## Calculated densities of states near the Fermi level of crystals that contain molybdenum

Values of densities of states near the Fermi level for 6 crystals that contain molybdenum are given below. They were calculated with VASP at the LAK level. All structures had first been relaxed using r2SCAN. The mean atomic mass needs no calculation. It is fixed by the formula.

```
crystal	mean atomic mass (u)	DOS within 0.2 eV of the Fermi level (states/eV per atom)
ZrTi2MoC4 (P2/m)	41.4	0.360
TiMo3N4 (P-6m2)	49.0	0.414
W4MoN5 (Cm)	90.1	0.502
Nb2MoN3 (P-3m1)	54.0	0.527
MoP (Cmcm)	63.5	0.553
VMoAs2 (P3m1)	74.2	0.601
```

- VMoAs2 has the highest density of states near the Fermi level in the table, at 0.601 states/eV per atom. ZrTi2MoC4 has the lowest, at 0.360 states/eV per atom.
- Crystals with a higher density of states near the Fermi level mostly have a higher mean atomic mass as well.
- Compare MoP with W4MoN5. The density of states near the Fermi level is 0.553 states/eV per atom for MoP and 0.502 states/eV per atom for W4MoN5. The mean atomic mass is 63.5 u for MoP and 90.1 u for W4MoN5, so MoP has the lower mean atomic mass despite its higher density of states near the Fermi level.